## Computed formation energy and mean nearest-neighbour distance of selected crystals that contain zirconium

The following table summarises the formation energy and mean nearest-neighbour distance of 15 crystals that contain zirconium, each calculated with MACE-MPA-0 as implemented in MACE.

```
crystal        structure  formation energy (eV/atom)  mean nearest-neighbour distance (Å)
Mg2Zr        cubic Laves                        0.12                                3.038
Zr2Ga             I4/mcm                       -0.47                                2.816
ZrAl3             I4/mmm                       -0.48                                2.827
Zr4Si5Ge3             Cm                       -0.63                                2.610
ZrVSe4                Pc                       -0.82                                2.591
Zr2NiP            P2_1/m                       -1.01                                2.502
ZrHf2NbS8          P-4m2                       -1.13                                2.532
Zr2SiN4           spinel                       -1.19                                1.931
Zr2HfCN2            I4mm                       -1.55                                2.269
ZrTiN2              R-3m                       -1.71                                2.188
Sr2ZrPbO6           Amm2                       -2.57                                2.186
ZrHfSi2O8             P2                       -3.07                                1.811
Ba4Zr5SnO15         Cmmm                       -3.19                                2.291
ZrTi2O6               C2                       -3.19                                1.844
Zr3HfO8            P-42m                       -3.54                                2.074
```

Looking down the table, one sees that the formation energy mostly follows the mean nearest-neighbour distance: crystals with a larger mean nearest-neighbour distance usually have a higher formation energy. Ba4Zr5SnO15 is an exception to this trend: its mean nearest-neighbour distance is larger than that of Zr2SiN4 (2.291 Å against 1.931 Å), yet its formation energy is lower (-3.19 eV/atom against -1.19 eV/atom). The tendency is broken again by Zr3HfO8 and ZrHfSi2O8. For Zr3HfO8 we find a larger mean nearest-neighbour distance than for ZrHfSi2O8, namely 2.074 Å against 1.811 Å, and yet a formation energy of -3.54 eV/atom, which is lower than the -3.07 eV/atom found for ZrHfSi2O8. The 5 crystals that contain oxygen have a mean formation energy of -3.11 eV/atom, compared with -0.89 eV/atom for the remaining crystals. The mean nearest-neighbour distance hardly distinguishes Zr2HfCN2 (2.269 Å) from Ba4Zr5SnO15 (2.291 Å), but the formation energy does: -1.55 eV/atom against -3.19 eV/atom.